Using PBEsol as implemented in Quantum ESPRESSO, we computed the maximum zone-centre phonon frequency without LO shift, Debye temperature and linear thermal expansion coefficient at 300 K of 10 crystals of the Cu3Au type, and the table shows them side by side.

| crystal | max. phonon at Γ, no LO shift (cm⁻¹) | elastic Debye temperature (K) | linear thermal expansion at 300 K (×10⁻⁶/K) |
|---|---|---|---|
| Al3Rh | 368.96 | 427.27 | 15 |
| TiRh3 | 224.63 | 500.46 | 8 |
| TiPd3 | 222.24 | 425.59 | 10 |
| ZrRh3 | 216.30 | 450.24 | 8 |
| HfRh3 | 210.05 | 410.36 | 8 |
| YPt3 | 203.36 | 297.77 | 10 |
| HfZn3 | 196.59 | 299.48 | 13 |
| Pt3Sn | 177.52 | 261.12 | 11 |
| CaPb3 | 154.02 | 153.18 | 21 |
| ZrHg3 | 135.08 | 186.94 | 16 |

Across the table, maximum zone-centre phonon frequencies without LO shift run from 135.08 cm⁻¹ for ZrHg3 to 368.96 cm⁻¹ for Al3Rh. Crystals with a higher maximum zone-centre phonon frequency without LO shift tend to have a higher Debye temperature as well. Al3Rh and TiRh3 do not fit the pattern. The maximum zone-centre phonon frequency without LO shift of Al3Rh, 368.96 cm⁻¹, is higher than that of TiRh3, 224.63 cm⁻¹, but its Debye temperature is lower: 427.27 K versus 500.46 K. Splitting the table helps: the 4 entries that contain rhodium average 254.99 cm⁻¹ in maximum zone-centre phonon frequency without LO shift, the remaining ones 181.47 cm⁻¹. Down a group, the maximum zone-centre phonon frequency without LO shift declines at each step in this series: TiRh3 224.63 cm⁻¹, ZrRh3 216.30 cm⁻¹, HfRh3 210.05 cm⁻¹.